For this numerical experiment the formation energy and mean nearest-neighbour distance of 8 crystals of space group P-4m2 were calculated with r2SCAN, using VASP, and the results are collected in the following table.

| crystal | formation energy (eV/atom) | mean nearest-neighbour distance (Å) |
|---|---|---|
| ZrTi3O8 | −3.45 | 1.940 |
| Na4InBH8Cl2O8 | −1.59 | 1.376 |
| ZrTi3S8 | −1.42 | 2.397 |
| ZrTi3Se8 | −1.17 | 2.529 |
| AgInTe2 | −0.37 | 2.794 |
| GaInSb2 | −0.22 | 2.719 |
| Nb5Ga2W | −0.19 | 2.600 |
| CdSnP2 | −0.14 | 2.544 |

The formation energy of CdSnP2, −0.14 eV/atom, is the highest in the set, whereas that of ZrTi3O8, −3.45 eV/atom, is the lowest. As a rule, though not without exceptions, the crystals with a higher formation energy are also those with a larger mean nearest-neighbour distance. Not all crystals follow the trend, as CdSnP2 and AgInTe2 show. The formation energy is higher for CdSnP2 (−0.14 eV/atom versus −0.37 eV/atom), but the mean nearest-neighbour distance of CdSnP2, 2.544 Å, is smaller than that of AgInTe2, 2.794 Å. Along the series ZrTi3O8 −3.45 eV/atom, ZrTi3S8 −1.42 eV/atom, ZrTi3Se8 −1.17 eV/atom, in which a single element is replaced by the next heavier member of its group, the formation energy rises at every step. The 3 crystals that contain zirconium have a mean formation energy of −2.01 eV/atom, while the remaining crystals average −0.50 eV/atom.